Crystals of three elements: calculated onset of strong absorption, band gap and volume per atom

For 8 crystals of three elements, the following table gives the onset of strong absorption, band gap and volume per atom. These values come from calculations with PBEsol, carried out in VASP.

```
crystal    structure  onset of absorption above 10 per μm (eV)  band gap (eV)  volume per atom (Å³)
AlCuSe2     P6_3/mmc                                      2.33           0.87                 21.71
Al6As5N         P31m                                      2.62           0.69                 20.14
Ba3PdO4       I4/mmm                                      3.18           2.10                 17.55
Ta2MoO8         Cmm2                                      2.47           1.26                 13.80
Ca4H7F         P-43m                                      3.61           0.85                 12.95
Ti3Bi4O12     I4/mmm                                      3.08           1.66                 12.40
Zr3HfO8        I-42m                                      4.48           4.09                 11.02
LiAlO2           R3m                                      4.82           2.00                 10.09
```

Crystals with a higher onset of strong absorption tend to have a smaller volume per atom, although this is a tendency rather than a strict rule. A counterexample is provided by Al6As5N, whose onset of strong absorption of 2.62 eV is higher than the 2.47 eV of Ta2MoO8, while its volume per atom (20.14 Å³) is nevertheless larger than the 13.80 Å³ of Ta2MoO8.